Change in volume per atom and distance to the site's neighbours of tungsten-doped crystals: calculated values

For 7 tungsten-doped crystals, I calculated the change in volume per atom and distance to the site's neighbours with r2SCAN in the unnamed plane-wave code. The results are in the table below.

| crystal | crystal structure | defect | change in volume (%) | mean distance to neighbours (Å) |
|---|---|---|---|---|
| Cu2ZnSnS4 | I-42m | W-doped, cell of 32 atoms | 2.824 | 2.29 |
| Rb3Cr2Cl9 | P6_3/mmc | W-doped, cell of 28 atoms | 0.740 | 2.43 |
| GaSb | zinc blende | W-doped, cell of 32 atoms | 0.319 | 2.63 |
| AlP | zinc blende | W-doped, cell of 54 atoms | 0.141 | 2.39 |
| CdSe | wurtzite | W-doped, cell of 36 atoms | -0.452 | 2.46 |
| InSb | zinc blende | W-doped, cell of 32 atoms | -0.714 | 2.65 |
| ZrO2 | P2_1/c | W-doped, cell of 24 atoms | -1.194 | 2.11 |

The distance to the site's neighbours ranges from 2.11 Å for W-doped ZrO2 to 2.65 Å for W-doped InSb. Across these crystals, the distance to the site's neighbours and the change in volume per atom vary without any clear relation to each other.